# Table of maximum shift of a host atom and outward shift of the neighbours for point defects in crystals that contain gallium

For this part of the report, 13 point defects in crystals that contain gallium were calculated with PBE+D3(BJ) in the unnamed code, and their maximum shift of a host atom and outward shift of the neighbours are given in the table.

| crystal | crystal structure | defect | max. shift of a host atom (Å) | mean outward shift of neighbours (Å) |
|---|---|---|---|---|
| Ga8Se5S3 | P3m1 | Se vacancy (site 5 of 5), cell of 47 atoms | 0.375 | -0.369 |
| Ga3InSe4 | P3m1 | Se vacancy (site 4 of 4), cell of 31 atoms | 0.276 | -0.266 |
| Al3Ga5Se8 | P3m1 | Se vacancy (site 6 of 8), cell of 47 atoms | 0.381 | -0.378 |
| Ga3InSe2S2 | P3m1 | S vacancy (next to 3 Ga), cell of 31 atoms | 0.128 | -0.128 |
| Ga2TeSe | P6_3mc | Te-on-Se antisite, cell of 72 atoms | 0.097 | 0.092 |
| Ga9In3Te2SeS9 | P31m | Ga-on-S antisite (site 2 of 4), cell of 24 atoms | 0.269 | 0.052 |
| GaIn3Se3S | P3m1 | In-on-Se antisite (site 3 of 3), cell of 32 atoms | 0.098 | -0.091 |
| Ga4TeSe3 | P3m1 | Se vacancy (site 3 of 3), cell of 31 atoms | 0.194 | -0.192 |
| Ga3InSeS3 | P3m1 | Se vacancy, cell of 31 atoms | 0.217 | -0.209 |
| GaInSeS | P3m1 | Se-on-S antisite (next to 3 In), cell of 32 atoms | 0.030 | 0.025 |
| Ga3InTe2Se2 | P3m1 | Ga-on-Te antisite (site 1 of 2), cell of 32 atoms | 0.079 | 0.027 |
| Ga2In2Se3S | P3m1 | Se-on-S antisite, +1% biaxial strain in the (0001) plane, cell of 32 atoms | 0.047 | 0.047 |
| Ga3InSe3S | P3m1 | S vacancy, +2% biaxial strain in the (0001) plane, cell of 31 atoms | 0.080 | -0.073 |

The Te-on-Se antisite in Ga2TeSe came out with the largest outward shift of the neighbours, 0.092 Å, and the Se vacancy in Al3Ga5Se8 with the smallest outward shift of the neighbours, -0.378 Å. Crystals with a larger outward shift of the neighbours tended to have a smaller maximum shift of a host atom.

This did not hold for the Te-on-Se antisite in Ga2TeSe and the Se-on-S antisite in GaInSeS. The outward shift of the neighbours of the Te-on-Se antisite in Ga2TeSe was larger, 0.092 Å against 0.025 Å, yet its maximum shift of a host atom was larger, 0.097 Å against 0.030 Å. A second departure from the tendency appeared for the Ga-on-S antisite in Ga9In3Te2SeS9 against the In-on-Se antisite in GaIn3Se3S. The larger outward shift of the neighbours belonged to the Ga-on-S antisite in Ga9In3Te2SeS9 (0.052 Å, compared with -0.091 Å for the In-on-Se antisite in GaIn3Se3S), but the maximum shift of a host atom we calculated for the Ga-on-S antisite in Ga9In3Te2SeS9 (0.269 Å) is larger than that for the In-on-Se antisite in GaIn3Se3S (0.098 Å). For the 4 crystals that contain tellurium, the mean outward shift of the neighbours came to -0.005 Å, compared with -0.160 Å for all the others.